# Crystals that contain palladium, calculated degree of spin polarisation near the Fermi level, density of states near the Fermi level and maximum atomic spin moment

Below are degree of spin polarisation near the Fermi level, density of states near the Fermi level and maximum atomic spin moment of 10 crystals that contain palladium, all computed with r2SCAN in the unnamed plane-wave code.

| crystal | degree of spin polarisation (%) | DOS within 0.2 eV of the Fermi level (states/eV per atom) | max. spin moment of an atom (μB) |
|---|---|---|---|
| Mn4Co3Pd (P4/mmm) | 72.73 | 0.664 | 3.681 |
| MnNi4Pd2Pt (P4mm) | 66.25 | 0.958 | 3.798 |
| CoNi3Pd4 (R3m) | 64.44 | 0.832 | 2.163 |
| Al2Ni5Pd (I4/mmm) | 63.69 | 0.574 | 0.392 |
| MnCo5Pd2 (I4/mmm) | 49.57 | 0.529 | 3.782 |
| VPd3 (I4/mmm) | 43.54 | 0.797 | 1.401 |
| FePdPt2 (P4/mmm) | 38.02 | 0.660 | 3.570 |
| MnPdSb (half-Heusler) | 35.66 | 0.299 | 4.187 |
| MnInPd2 (Heusler) | 17.06 | 0.407 | 4.304 |
| MnPd2Ge (Heusler) | 3.13 | 0.419 | 4.108 |

As density of states near the Fermi level rises, degree of spin polarisation near the Fermi level mostly rises too. CoNi3Pd4 and Mn4Co3Pd break the pattern. The density of states near the Fermi level of CoNi3Pd4 is higher (0.832 states/eV per atom against 0.664 states/eV per atom), but its degree of spin polarisation near the Fermi level is lower (64.44 % against 72.73 %).

Another exception: VPd3 has a higher density of states near the Fermi level than Al2Ni5Pd (0.797 states/eV per atom against 0.574 states/eV per atom) and still a lower degree of spin polarisation near the Fermi level (43.54 % against 63.69 %). The 3 entries that contain nickel average 0.788 states/eV per atom in density of states near the Fermi level, against 0.539 states/eV per atom for all other entries. Of all entries, MnNi4Pd2Pt has the highest density of states near the Fermi level (0.958 states/eV per atom) and MnPdSb the lowest (0.299 states/eV per atom). The density of states near the Fermi level of Mn4Co3Pd (0.664 states/eV per atom) is close to that of FePdPt2 (0.660 states/eV per atom). Their degrees of spin polarisation near the Fermi level, 72.73 % and 38.02 %, are not.